# Band gap, surface energy and mean nearest-neighbour distance for a set of films with (100) faces that contain tellurium

Here we give the band gap, surface energy and mean nearest-neighbour distance of 9 films with (100) faces that contain tellurium. The values come from PBEsol calculations in VASP 6.6.1.

| crystal | crystal structure | film | band gap (eV) | surface energy (J/m²) | mean nearest-neighbour distance (Å) |
|---|---|---|---|---|---|
| Te(100) | Cmmm | 6.8 Å | 0.000 | 0.26 | 3.04 |
| Au2SnTe3(100) | Imm2 | 6.8 Å | 0.000 | 0.27 | 2.69 |
| TiAsTe(100) | Immm | 5.3 Å | 0.000 | 1.07 | 2.61 |
| ZrGeTe(100) | P4/nmm | 3.9 Å | 0.000 | 0.95 | 2.70 |
| Hg5TeSe2S2(100) | Imm2 | 8.7 Å | 0.417 | 0.19 | 2.57 |
| SnPbTeSe(100) | P4/nmm | 8.8 Å | 0.462 | 0.32 | 2.90 |
| Cd2TeSe(100) | P4/nmm | 8.3 Å | 0.856 | 0.18 | 2.63 |
| Zn5TeS4(100) | I-4m2 | 7.8 Å | 1.424 | 0.42 | 2.31 |
| TeO2(100) | P4_32_12 | 9.6 Å | 2.665 | 0.48 | 1.90 |

The surface energy ranges from 0.18 J/m² for Cd2TeSe(100) to 1.07 J/m² for TiAsTe(100). We see no clear link between the mean nearest-neighbour distance and the surface energy in these data. The surface energy averages 0.23 J/m² over the 3 crystals that contain selenium. Over the other crystals it averages 0.57 J/m². Compare TiAsTe(100) with Hg5TeSe2S2(100). Their mean nearest-neighbour distance is close, 2.61 Å and 2.57 Å. But the surface energy is 1.07 J/m² for TiAsTe(100) and 0.19 J/m² for Hg5TeSe2S2(100).